I ran vdW-DF-C09 calculations in SIESTA 5.4.2 for 6 crystals of space group C2, and the table collects the resulting volume per atom and lattice parameter c.

```
crystal     volume per atom (Å³)  c (Å)
TiNiP2Se6                   22.2  6.822
In2Cu2SeS3                  22.0  5.585
Al2Cu2SeS3                  19.2  5.365
LiScAs2O7                   12.5  4.860
MgGe2SnO7                   12.5  4.933
Ga2Cu2SeS3                  19.5  5.404
```

In Al2Cu2SeS3 19.2 Å³, Ga2Cu2SeS3 19.5 Å³, In2Cu2SeS3 22.0 Å³, where only one element moves down its group, the volume per atom goes up at each step. If you compare volumes per atom and lattice parameters c, the crystals with the larger volumes per atom mostly also have the larger lattice parameters c. Among the crystals, 3 contain sulfur. Their average volume per atom is 20.2 Å³, against 15.7 Å³ for the rest of the table.